Table of mean nearest-neighbour distance and maximum atomic spin moment for films that contain vanadium

The mean nearest-neighbour distance and maximum atomic spin moment in this table come from PBE calculations in the unnamed plane-wave code and cover 11 films that contain vanadium.

```
crystal        crystal structure                    film  mean nearest-neighbour distance (Å)  max. spin moment of an atom (μB)
VCrPt4(100)                 C2/m                   8.4 Å                               2.6448                               3.1
VO2(100)                    C2/m                  11.5 Å                               1.8007                               1.1
VMnO4(100)                Pmn2_1                   5.7 Å                               1.7361                               3.0
VTeO(100)                   Cmmm                  12.8 Å                               2.1238                               1.5
Zr2VN3(10-10)                  –   8 Å, V at the surface                               2.1842                               0.7
VPt3(111)             Cu3Au type                   6.8 Å                               2.7007                               1.2
Li2VO3(010)                   Cc                   4.2 Å                               1.7903                               0.7
ZrVW2Si4(010)                  –  10 Å, V at the surface                               2.4844                               1.2
V2SeO3(100)                    –  9 Å, Se at the surface                               1.9418                               1.1
HfVO4(110)                     –   7 Å, O at the surface                               1.8840                               1.3
VFeB2(010)                  Amm2                   7.5 Å                               1.9464                               1.7
```

I looked for a link between mean nearest-neighbour distance and maximum atomic spin moment here and did not find a clear one. The largest mean nearest-neighbour distance in the table belongs to VPt3(111) (2.7007 Å), the smallest to VMnO4(100) (1.7361 Å).